### Maximum shift of a host atom and defect formation energy of point defects in crystals that contain germanium

The following table gives calculated maximum shift of a host atom and defect formation energy for 10 point defects in crystals that contain germanium. The calculations used PET-OMat-S and were carried out with UPET.

| crystal | crystal structure | defect | max. shift of a host atom (Å) | defect formation energy (eV) |
|---|---|---|---|---|
| Si4Ge5Pb | R3m | Pb-on-Si antisite (site 4 of 4), cell of 30 atoms | 0.24 | 0.81 |
| Si4Ge5Sn | R3m | Ge vacancy (site 3 of 5), cell of 29 atoms | 2.17 | 1.03 |
| Si8Ge7Sn | R3m | Si vacancy (site 2 of 8), cell of 47 atoms | 0.43 | 0.57 |
| GePb3C2 | P3m1 | Ge vacancy, cell of 23 atoms | 0.71 | -1.52 |
| SiGe2 | C2/m | Ge-on-Si antisite, +0.5% biaxial strain in the (001) plane, cell of 36 atoms | 0.05 | 0.05 |
| Si6Ge3Sn | R3m | Si vacancy (site 4 of 6), cell of 29 atoms | 0.28 | 2.81 |
| CoNi3Si3Ge | Pm | Ge vacancy, cell of 31 atoms | 0.11 | 1.71 |
| Si2Ge5Sn | P3m1 | Ge vacancy (next to 4 Si), cell of 31 atoms | 2.12 | 2.52 |
| ZnGeAsP | R3m | Zn interstitial, cell of 29 atoms | 0.16 | 0.42 |
| Si3Ge3N8 | R3 | N vacancy (next to 2 Ge and 1 Si), cell of 27 atoms | 0.17 | 2.83 |

The Ge vacancy in Si4Ge5Sn shows the largest maximum shift of a host atom in the set, 2.17 Å, while the Ge-on-Si antisite in SiGe2 shows the smallest, 0.05 Å. The maximum shift of a host atom does not follow the defect formation energy in any evident way within this set. For the 4 crystals that contain tin, the maximum shift of a host atom averages 1.25 Å. The other crystals average 0.24 Å. The defects are neutral, and their energies are for atoms exchanged with the pure elements.